## A computational survey of minimum direct gap and mean nearest-neighbour distance in crystals of space group P2

Using GPAW at the PBE+D3(BJ) level, we have calculated the minimum direct gap and mean nearest-neighbour distance of 11 crystals of space group P2. The results are collected in the table below.

```
crystal     minimum direct gap (eV)  mean nearest-neighbour distance (Å)
TiSnI8                         0.58                                2.739
HfSnI8                         0.58                                2.797
HfTiI8                         1.11                                2.713
HfTiBr8                        1.81                                2.483
ScTaCl8                        2.12                                2.341
HfTiCl8                        2.39                                2.322
TaInCl8                        2.64                                2.345
ZrHfBr4Cl4                     2.93                                2.468
ZrHfCl8                        3.58                                2.388
HfTiF8                         4.66                                1.887
ZrHfF8                         5.83                                2.119
```

The mean nearest-neighbour distance and the minimum direct gap broadly move in opposite directions: where the former is larger, the latter is usually smaller. One exception is ZrHfBr4Cl4 relative to ScTaCl8. The mean nearest-neighbour distance is 2.468 Å for ZrHfBr4Cl4 and 2.341 Å for ScTaCl8, but the minimum direct gap of ZrHfBr4Cl4, 2.93 eV, is larger than the 2.12 eV of ScTaCl8.